Using VASP at the PBE+D4 level, we obtain the work function and density of states near the Fermi level of 7 films that contain aluminium, listed in the table. The structures come from a prior relaxation with PBEsol.

```
crystal              crystal structure                     film  work function (eV)  DOS within 0.2 eV of the Fermi level (states/eV per atom)
CaAl2Si2(11-20)                  P-3m1                    6.2 Å               4.158                                                       0.27
CaAlSi(11-20)                        –  10 Å, Ca at the surface               4.131                                                       0.47
MgAl5(010)                           –   7 Å, Al at the surface               3.897                                                       0.48
Li2AlAg(110)                     F-43m                   11.0 Å               3.803                                                       0.39
SrAl2Si2(11-20)                  P-3m1                    6.3 Å               3.764                                                       0.25
MgAl3In2(010)                        –   7 Å, In at the surface               3.755                                                       0.44
Ba2Ca3Al5Si5(11-20)                  –  10 Å, Ba at the surface               3.128                                                       0.48
```

We find no clear connection between the density of states near the Fermi level and the work function here. Among the crystals, CaAl2Si2(11-20) reaches the largest work function with 4.158 eV, while Ba2Ca3Al5Si5(11-20) shows the smallest work function with 3.128 eV.